Computed values of density of states near the Fermi level and mean nearest-neighbour distance for crystals that contain germanium

I used Quantum ESPRESSO with LDA to calculate the density of states near the Fermi level and mean nearest-neighbour distance of 16 crystals that contain germanium. The table collects the results. Unlike the other columns, the mean atomic mass comes from the formula, not from the calculations.

```
crystal      structure  mean atomic mass (u)  DOS within 0.2 eV of the Fermi level (states/eV per atom)  mean nearest-neighbour distance (Å)
GeS2          P6_3/mmc                  45.6                                                       0.38                                 2.48
Pd2Ge            P-62m                  95.2                                                       0.21                                 2.50
SiGe         NiAs type                  50.4                                                       0.36                                 2.59
SiGe             I-4m2                  50.4                                                       0.36                                 2.55
HfGeS           P4/nmm                  94.4                                                       0.15                                 2.60
WGe2            I4/mmm                 109.7                                                       0.28                                 2.66
WMoSiGe           Pmm2                  95.1                                                       0.35                                 2.51
Ti3Co3Si2Ge        P-6                  49.9                                                       0.77                                 2.37
CoWGe           P3_112                 105.1                                                       0.81                                 2.49
Ge3C             P-3m1                  57.5                                                       0.29                                 2.15
CuGeP2           I-42d                  49.5                                                       0.47                                 2.24
MnGe             P2_13                  63.8                                                       0.85                                 2.33
NbGeO4           I-4m2                  38.3                                                       0.38                                 1.96
CoGe2             Cmmm                  68.1                                                       0.66                                 2.48
Ti2GeC        P6_3/mmc                  45.1                                                       0.39                                 2.24
Al4GeC2            R3m                  29.2                                                       0.27                                 2.10
```

Where the mean atomic mass is higher, the mean nearest-neighbour distance tends to be larger too. One deviation concerns Ge3C and GeS2: with 57.5 u against 45.6 u, Ge3C has the higher mean atomic mass, yet its mean nearest-neighbour distance, 2.15 Å, is smaller than the 2.48 Å of GeS2. The mean nearest-neighbour distance of WGe2, 2.66 Å, is the largest in the table, and that of NbGeO4, 1.96 Å, is the smallest.